Using the unnamed code at the r2SCAN level, we have calculated the density of states near the Fermi level and work function of 12 films that contain indium. The results are collected in the table below. Structural relaxation was carried out beforehand at the PBEsol level.

| crystal | crystal structure | film | DOS within 0.2 eV of the Fermi level (states/eV per atom) | work function (eV) |
|---|---|---|---|---|
| Ti2InNi2(100) | P4_2/mnm | 13.7 Å | 0.84 | 3.807 |
| GaIn3Te4(010) | P-1 | 13.9 Å | 0.24 | 4.169 |
| GaInSb2(010) | Cm | 14.1 Å | 0.38 | 4.301 |
| InAgSn(010) | Amm2 | 3.5 Å | 0.59 | 4.064 |
| La2InNi2(100) | P4/mbm | 7.5 Å | 0.69 | 2.555 |
| Al6In4Co5Cu5(110) | – | 10 Å, In at the surface | 0.49 | 4.257 |
| In5Ag2(001) | C2/m | 14.2 Å | 0.41 | 4.056 |
| In4Ni(110) | Ccce | 10.9 Å | 0.51 | 4.001 |
| In5Bi2P3(100) | I-4m2 | 6.6 Å | 0.13 | 4.514 |
| VInO3(001) | Pnma | 10.4 Å | 0.28 | 4.149 |
| In2Ni2Au(11-20) | P3m1 | 8.6 Å | 0.50 | 4.484 |
| InPb4Te5(110) | I4/mmm | 9.6 Å | 0.20 | 4.258 |

A higher density of states near the Fermi level is, for the most part, accompanied by a smaller work function. Comparing In2Ni2Au(11-20) with GaIn3Te4(010) illustrates a departure from the trend. With a density of states near the Fermi level of 0.50 states/eV per atom against 0.24 states/eV per atom, In2Ni2Au(11-20) might be expected to follow the pattern, yet its work function of 4.484 eV is larger than the 4.169 eV found for GaIn3Te4(010). A further exception is found for Al6In4Co5Cu5(110) and VInO3(001): Al6In4Co5Cu5(110) has the higher density of states near the Fermi level of the two (0.49 states/eV per atom against 0.28 states/eV per atom), yet its work function (4.257 eV) is larger than that of VInO3(001) (4.149 eV). The 4 crystals that contain nickel have a mean work function of 3.712 eV, compared with 4.221 eV for the remainder. Of the crystals considered, In5Bi2P3(100) has the largest work function, at 4.514 eV, whereas La2InNi2(100) has the smallest, at 2.555 eV.